Using the unnamed code at the PBEsol level, we obtain the Poisson's ratio and phonon-limited resistivity at 300 K of 12 crystals that contain lutetium, listed in the table.

| crystal | structure | Poisson's ratio | resistivity from phonons at 300 K (μΩ cm) |
|---|---|---|---|
| Lu3Sb2S | P-3m1 | 0.248 | 34.0 |
| LuB2 | P6/mmm | 0.128 | 9.5 |
| LuAu2 | I4/mmm | 0.328 | 8.0 |
| LuAl2 | cubic Laves | 0.194 | 25.4 |
| Lu3MgO | Pm-3m | 0.219 | 29.7 |
| LuAl3 | Cu3Au type | 0.181 | 7.4 |
| LuAg | CsCl type | 0.311 | 13.8 |
| LuH2 | fluorite | 0.228 | 11.8 |
| LuAu | CsCl type | 0.327 | 18.6 |
| LiLu | CsCl type | 0.233 | 29.1 |
| LuIn3 | Cu3Au type | 0.303 | 11.9 |
| LuZrN2 | R-3m | 0.202 | 12.0 |

Comparing the phonon-limited resistivity at 300 K with the Poisson's ratio, we see no consistent pattern. The phonon-limited resistivity at 300 K is highest for Lu3Sb2S, at 34.0 μΩ cm, and lowest for LuAl3, at 7.4 μΩ cm.